# Calculated ionisation energy, electron affinity and minimum direct gap of films with (100) faces

Below are 7 films with (100) faces, each with its ionisation energy, electron affinity and minimum direct gap as calculated with rev-vdW-DF2 in VASP 6.6.1. All calculations use structures relaxed beforehand with PBE.

| crystal | crystal structure | film | ionisation energy (eV) | electron affinity (eV) | minimum direct gap (eV) |
|---|---|---|---|---|---|
| TiSnO4(100) | Cmmm | 10.0 Å | 7.7 | 6.78 | 0.96 |
| BaBrCl(100) | P4/nmm | 9.9 Å | 6.9 | 2.44 | 4.54 |
| SnSiO4(100) | Pmn2_1 | 9.0 Å | 6.6 | 6.30 | 0.28 |
| ZrHfO4(100) | Pmmn | 7.2 Å | 6.2 | 2.68 | 3.59 |
| HfO2(100) | P4_2/nmc | 14.4 Å | 6.0 | 2.38 | 3.67 |
| NbCuO3(100) | C2/m | 10.2 Å | 5.8 | 4.39 | 1.39 |
| In2SbAs(100) | Pmn2_1 | 9.1 Å | 4.9 | 4.23 | 0.65 |

The largest minimum direct gap belongs to BaBrCl(100) (4.54 eV), the smallest to SnSiO4(100) (0.28 eV). A larger electron affinity tends to go with a smaller minimum direct gap in this table. The tendency does not hold between TiSnO4(100) and SnSiO4(100): the electron affinity is 6.78 eV for TiSnO4(100) and 6.30 eV for SnSiO4(100), but the minimum direct gap is 0.96 eV for TiSnO4(100) and 0.28 eV for SnSiO4(100), so TiSnO4(100) has the larger minimum direct gap.